### Crystals that contain nitrogen: bulk modulus, Young's modulus and elastic constant C11

The table lists the bulk modulus, Young's modulus and elastic constant C11 of 6 crystals that contain nitrogen, calculated with MS2 in VASP.

| crystal | structure | bulk modulus (GPa) | Young's modulus (GPa) | C11 (GPa) |
|---|---|---|---|---|
| TiN | rock salt | 308.25 | 500.7 | 665.83 |
| HfN | rock salt | 294.76 | 419.1 | 648.19 |
| GaN | rock salt | 246.50 | 388.6 | 394.11 |
| TaN | rock salt | 359.82 | 315.2 | 771.54 |
| GaN | wurtzite | 189.35 | 284.6 | 342.00 |
| InN | rock salt | 167.14 | 245.6 | 268.51 |

The bulk modulus ranges from 167.14 GPa for InN to 359.82 GPa for TaN. The sequence of the crystals is the same whether one sorts by the bulk modulus or by the elastic constant C11.